Computed density of states near the Fermi level and work function for films with (010) faces that contain aluminium

We calculated the density of states near the Fermi level and work function of 12 films with (010) faces that contain aluminium with PBE in CP2K. The results are collected in the table. Structural relaxation was done separately, with PBEsol, before these calculations.

\begin{tabular}{lrrrr}
\hline
crystal & crystal structure & film & DOS within 0.2 eV of the Fermi level (states/eV per atom) & work function (eV) \\
\hline
Al5NiCu2Ag2(010) & Cm & 4.1 Å & 0.6 & 4.39 \\
AlNi2As(010) & Pmc2\_1 & 11.1 Å & 0.5 & 4.70 \\
TiAl2(010) & – & 12 Å, Al at the surface & 0.5 & 4.38 \\
Al3Ni2Pt(010) & Cmmm & 12.3 Å & 0.4 & 4.89 \\
Ti2Al3Ir(010) & – & 12 Å, Ir at the surface & 0.7 & 4.17 \\
AlGa(010) & Cm & 8.9 Å & 0.5 & 3.86 \\
Al3NiRu2(010) & Cmmm & 18.5 Å & 0.4 & 4.84 \\
Al4Cu5Ir(010) & C2/m & 8.0 Å & 0.4 & 4.71 \\
Ti2AlSi3(010) & Amm2 & 5.4 Å & 1.0 & 4.37 \\
TiTaAl4(010) & Amm2 & 3.9 Å & 0.7 & 4.16 \\
Al2CoCu(010) & Pmn2\_1 & 9.4 Å & 0.6 & 4.45 \\
Al5CoNi(010) & Cm & 4.2 Å & 0.7 & 4.15 \\
\hline
\end{tabular}

In general, the work function is smaller where the density of states near the Fermi level is higher. Ti2AlSi3(010) does not follow this tendency: its density of states near the Fermi level is higher than that of AlGa(010) (1.0 states/eV per atom compared with 0.5 states/eV per atom), yet its work function is larger (4.37 eV compared with 3.86 eV). Al2CoCu(010) is also an exception: its density of states near the Fermi level is higher than that of TiAl2(010) (0.6 states/eV per atom against 0.5 states/eV per atom), yet its work function is larger (4.45 eV against 4.38 eV).